## A table of volume per atom and band gap for crystals that contain yttrium

What the table holds is the volume per atom and band gap of 9 crystals that contain yttrium, and every value comes from a PBEsol calculation run in VASP.

| crystal | volume per atom (Å³) | band gap (eV) |
|---|---|---|
| LaY3Si6N8O6 (Cm) | 11.96 | 2.77 |
| Y2MgSnO6 (P4/mmm) | 12.04 | 2.30 |
| Y2ScGaO6 (R3) | 12.41 | 4.15 |
| Ba2YCu3O7 (Pmmm) | 13.08 | 0.00 |
| Lu2YScO6 (R3) | 14.04 | 4.07 |
| YIr2Si2 (I4/mmm) | 16.18 | 0.00 |
| La3YN4 (Pm-3m) | 17.15 | 0.00 |
| Y3Mg2Sn (P-3m1) | 25.75 | 0.00 |
| Ca2Y2Bi2C (P-6m2) | 29.25 | 0.00 |

Of all the crystals here, Ca2Y2Bi2C gives the largest volume per atom, 29.25 Å³, and LaY3Si6N8O6 the smallest volume per atom, 11.96 Å³. Broadly, crystals with a larger band gap have a smaller volume per atom, though not every pair follows this. Take Y2ScGaO6 and LaY3Si6N8O6, though. The band gap of Y2ScGaO6 is larger, 4.15 eV to 2.77 eV, but its volume per atom, at 12.41 Å³, is larger than the 11.96 Å³ of LaY3Si6N8O6. Next, Lu2YScO6 and Y2MgSnO6 give us one more exception. Even though Lu2YScO6 has the larger band gap (4.07 eV, compared with 2.30 eV for Y2MgSnO6), the volume per atom of Lu2YScO6 is larger, at 14.04 Å³ against 12.04 Å³. On average, the 5 crystals that contain oxygen come to a volume per atom of 12.71 Å³, while the remaining crystals average 22.08 Å³.